Calculated elastic constant C33, density and elastic constant C44 of crystals of four elements

The table gives the elastic constant C33, density and elastic constant C44 of 14 crystals of four elements, all of which I computed at the PET-OMat-S level using UPET.

| crystal | structure | C33 (GPa) | density (g/cm³) | C44 (GPa) |
|---|---|---|---|---|
| HfTi3C3N | R3m | 462.81 | 7.25 | 175.3 |
| Hf2Nb2CrN5 | I4/mmm | 441.68 | 10.06 | 59.3 |
| Ti2CrWC4 | R-3m | 428.81 | 8.00 | 175.6 |
| Al5AgWMo | P4/mmm | 247.52 | 6.95 | 85.9 |
| Y2FeRuSi2 | P-4m2 | 117.57 | 5.84 | 41.4 |
| AlGa4Sb2As3 | R3m | 109.70 | 4.88 | 29.4 |
| ScAlIn2As4 | P3m1 | 90.59 | 4.48 | 14.1 |
| Y2InPdSn4 | P4/mmm | 89.14 | 7.52 | 25.3 |
| VSnBC | P3m1 | 87.57 | 6.05 | 3.6 |
| Mg4ZnHgAs4 | P3m1 | 81.92 | 5.13 | 17.1 |
| Mg4Cd4Se3S5 | R3m | 81.16 | 3.77 | 14.6 |
| Cd5HgSe4S2 | P3m1 | 75.56 | 5.49 | 13.9 |
| Mg4ZnCd3Te8 | R3m | 58.53 | 4.57 | 11.1 |
| LiY3Mg2Pd2 | R-3m | 40.31 | 4.64 | 26.0 |

The elastic constant C44 ranges from 3.6 GPa for VSnBC to 175.6 GPa for Ti2CrWC4. Crystals with a higher elastic constant C44 tend to have a higher elastic constant C33 as well. Compare LiY3Mg2Pd2 and VSnBC. The elastic constant C44 of LiY3Mg2Pd2 is higher (26.0 GPa against 3.6 GPa), but its elastic constant C33 is lower (40.31 GPa against 87.57 GPa), contrary to the tendency. The 3 crystals that contain carbon have a mean elastic constant C44 of 118.2 GPa, against 30.7 GPa for the rest.